Table of ionisation energy, mean nearest-neighbour distance and surface energy for a set of films that contain phosphorus

This table brings together the ionisation energy, mean nearest-neighbour distance and surface energy of 9 films that contain phosphorus. The numbers come from calculations with PBEsol in GPAW.

\begin{tabular}{lrrrrr}
\hline
crystal & crystal structure & film & ionisation energy (eV) & mean nearest-neighbour distance (Å) & surface energy (J/m²) \\
\hline
In3As2P(100) & I-4m2 & 6.4 Å & 4.980 & 2.58 & 0.6 \\
Al2InP3(010) & Imm2 & 11.9 Å & 5.539 & 2.38 & 1.0 \\
Al5As3P2(100) & Imm2 & 4.0 Å & 5.809 & 2.34 & 0.7 \\
Al4SbAs2P(010) & Cm & 8.1 Å & 5.322 & 2.42 & 0.7 \\
In3SbP2(100) & I-4m2 & 8.6 Å & 4.732 & 2.58 & 0.5 \\
Al5InP6(010) & Cm & 5.9 Å & 5.651 & 2.36 & 1.0 \\
ZnGeP2(110) & I-42d & 3.8 Å & 5.710 & 2.26 & 0.7 \\
B3AsP2(11-20) & P3m1 & 6.5 Å & 5.570 & 1.93 & 1.9 \\
In2AsP(11-20) & P3m1 & 6.3 Å & 5.369 & 2.55 & 0.6 \\
\hline
\end{tabular}

At the top of the range, the ionisation energy of Al5As3P2(100) is highest, at 5.809 eV. At the bottom sits In3SbP2(100), with 4.732 eV. Crystals with a higher ionisation energy mostly have a smaller mean nearest-neighbour distance, though the trend is not strict. Compare Al5As3P2(100) with B3AsP2(11-20): the ionisation energy is higher for Al5As3P2(100) (5.809 eV against 5.570 eV), while the mean nearest-neighbour distance is larger (2.34 Å against 1.93 Å). Of all the crystals, 5 contain indium. Their mean ionisation energy is 5.254 eV, against 5.603 eV for the remaining ones.